**Volume per atom, density, maximum zone-centre phonon frequency without LO shift and isotopically pure lattice thermal conductivity at 300 K of crystals of space group P3m1**

Each row of the table is one of 12 crystals of space group P3m1, and the columns give the volume per atom, density, maximum zone-centre phonon frequency without LO shift and isotopically pure lattice thermal conductivity at 300 K. These values were obtained by calculation with r2SCAN in the unnamed code.

| crystal | volume per atom (Å³) | density (g/cm³) | max. phonon at Γ, no LO shift (cm⁻¹) | lattice thermal conductivity at 300 K, single isotopes (W/(m K)) |
|---|---|---|---|---|
| AlIn3P4 | 24.39 | 4.2 | 431 | 37.15 |
| AlIn2P3 | 23.93 | 4.0 | 434 | 33.56 |
| In6As5P | 28.01 | 5.4 | 316 | 23.84 |
| In3SbAsP | 29.71 | 5.3 | 302 | 12.71 |
| ScIn5N6 | 15.38 | 6.3 | 639 | 63.93 |
| ZnCd2S3 | 23.37 | 4.6 | 327 | 8.54 |
| Cd3HgS4 | 25.56 | 5.4 | 293 | 3.08 |
| Ga5InP6 | 21.13 | 4.3 | 390 | 52.89 |
| Al5GaN6 | 10.57 | 3.8 | 878 | 146.04 |
| Mg2ZnCdS4 | 22.57 | 3.3 | 399 | 9.98 |
| Al6SbP5 | 21.87 | 2.8 | 474 | 38.64 |
| Al2GaInSb4 | 30.68 | 4.9 | 324 | 16.82 |

Start by finding the ends of the range. Al5GaN6 has the highest maximum zone-centre phonon frequency without LO shift in the table, 878 cm⁻¹, and Cd3HgS4 has the lowest maximum zone-centre phonon frequency without LO shift, 293 cm⁻¹. As a rough rule, crystals with a higher maximum zone-centre phonon frequency without LO shift tend to have a smaller volume per atom. AlIn2P3 and Ga5InP6 run against this tendency. AlIn2P3 has the higher maximum zone-centre phonon frequency without LO shift of the two (434 cm⁻¹ and 390 cm⁻¹), while its volume per atom is larger (23.93 Å³ and 21.13 Å³). Judging by maximum zone-centre phonon frequency without LO shift alone, you might expect the trend to hold for Al2GaInSb4 and Cd3HgS4, since Al2GaInSb4 has the higher maximum zone-centre phonon frequency without LO shift (324 cm⁻¹ against 293 cm⁻¹). It does not hold here either: the volume per atom of Al2GaInSb4, 30.68 Å³, is larger than the 25.56 Å³ found for Cd3HgS4.